The table lists the density and volume per atom of 13 crystals that contain hafnium, calculated with PBE in the unnamed code. Mean atomic mass is determined by the formula and was not computed.

```
crystal    structure  mean atomic mass (u)  density (g/cm³)  volume per atom (Å³)
HfSiO4          Cmmm                 45.10             7.19                  10.4
Ce2HfO6        P-3m1                 61.64             8.04                  12.7
HfSi3          Fm-3m                 65.69             6.48                  16.8
HfO2            Amm2                 70.16            10.55                  11.0
HfF2          P4/nmm                 72.16            10.19                  11.8
Lu3HfBe4       Im-3m                 92.43             8.82                  17.4
HfN        CsCl type                 96.25            14.18                  11.3
HfMo3     Cu3Au type                116.59            11.10                  17.4
ScHf2         P6/mmm                133.98             9.85                  22.6
HfBiBr2       P4/mmm                136.82             8.54                  26.6
Cs3Hf     Cu3Au type                144.31             3.75                  63.9
HfW3Si          Cmmm                151.62            15.22                  16.5
YHf3      Cu3Au type                156.09            10.71                  24.2
```

A higher mean atomic mass is mostly accompanied by a larger volume per atom. For HfN and HfSi3 the trend does not hold: HfN has the higher mean atomic mass (96.25 u, 65.69 u for HfSi3), and its volume per atom of 11.3 Å³ is smaller than the 16.8 Å³ of HfSi3. The largest volume per atom is found for Cs3Hf, the smallest volume per atom for HfSiO4.